# The effective hole mass, maximum zone-centre phonon frequency without LO shift and minimum optical phonon frequency of crystals that contain scandium

The table summarizes r2SCAN results from VASP for the effective hole mass, maximum zone-centre phonon frequency without LO shift and minimum optical phonon frequency of 9 crystals that contain scandium.

| crystal | structure | hole mass (mₑ) | max. phonon at Γ, no LO shift (cm⁻¹) | min. optical phonon at Γ (cm⁻¹) |
|---|---|---|---|---|
| ScIn2BN4 | P3m1 | 0.468 | 1150.67 | -362.23 |
| ScGaO3 | cubic perovskite | 0.710 | 818.62 | -293.40 |
| ScNbO4 | Cmmm | 2.047 | 803.76 | -126.63 |
| Sc2BN3 | P-3m1 | 0.452 | 765.82 | -536.53 |
| LuSc3N4 | P-43m | 1.665 | 612.66 | 179.77 |
| Sc2GaN3 | Immm | 0.461 | 608.45 | 58.69 |
| YSc4N5 | I4/m | 0.357 | 576.34 | 202.11 |
| ScNiAs | half-Heusler | 0.272 | 267.07 | 208.45 |
| ScNiSb | half-Heusler | 0.310 | 243.66 | 199.20 |

Among these crystals, ScNbO4 has the largest effective hole mass at 2.047 mₑ, while ScNiAs has the smallest at 0.272 mₑ. Broadly, crystals with a larger effective hole mass also tend to have a higher maximum zone-centre phonon frequency without LO shift. Not every crystal follows this pattern. Compare ScNbO4 and ScIn2BN4, whose effective hole mass values are 2.047 mₑ and 0.468 mₑ, respectively. Although the effective hole mass of ScNbO4 is larger, its maximum zone-centre phonon frequency without LO shift (803.76 cm⁻¹) is lower than that of ScIn2BN4 (1150.67 cm⁻¹). Compare ScIn2BN4 (effective hole mass 0.468 mₑ, maximum zone-centre phonon frequency without LO shift 1150.67 cm⁻¹) with Sc2GaN3 (effective hole mass 0.461 mₑ, maximum zone-centre phonon frequency without LO shift 608.45 cm⁻¹): nearly equal in effective hole mass, yet clearly apart in maximum zone-centre phonon frequency without LO shift. A word on reading the phonon table: a negative entry is how an imaginary frequency is reported, and it tells us the structure is not stable as given.